Computed density and volume per atom for a set of crystals that contain boron

Listed below are 9 crystals that contain boron together with their density and volume per atom, as calculated with PBE in VASP. It should be kept in mind that the mean atomic mass follows from the formula alone and is not a computed result. As a rule, PBE slightly overestimates volumes, which makes the calculated densities slightly too low.

```
crystal          density (g/cm³)  volume per atom (Å³)  mean atomic mass (u)
Al2BN3 (P4/mmm)              2.6                  11.6                 17.80
Ti2BN3 (P6/mmm)              3.8                  10.9                 24.76
B4As3N (I-42m)               5.1                  11.6                 35.25
BAs (wurtzite)               5.1                  13.9                 42.87
In3B2H3 (Pm-3m)              5.6                  13.7                 46.14
Ga2In3B3N8 (P1)              5.7                  11.5                 39.27
ZrB (Pmmm)                   6.2                  13.7                 51.02
HfB5C2 (P6/mmm)              6.2                   8.6                 32.07
BBi (CsCl type)              9.5                  19.2                109.89
```

In this set, no crystal exceeds BBi in density (9.5 g/cm³), and none falls below Al2BN3 (2.6 g/cm³). Crystals with a higher mean atomic mass mostly show a higher density too, even if a few do not follow this pattern. One exception is BAs: its mean atomic mass of 42.87 u is higher than that of HfB5C2 (32.07 u), but its density, 5.1 g/cm³, is lower than the 6.2 g/cm³ of HfB5C2. The volume per atom explains the result. It is 13.9 Å³ for BAs and 8.6 Å³ for HfB5C2, and this difference more than makes up for the heavier atoms of BAs, so BAs has the lower density. The 4 crystals that contain nitrogen have a mean density of 4.3 g/cm³, the others one of 6.5 g/cm³.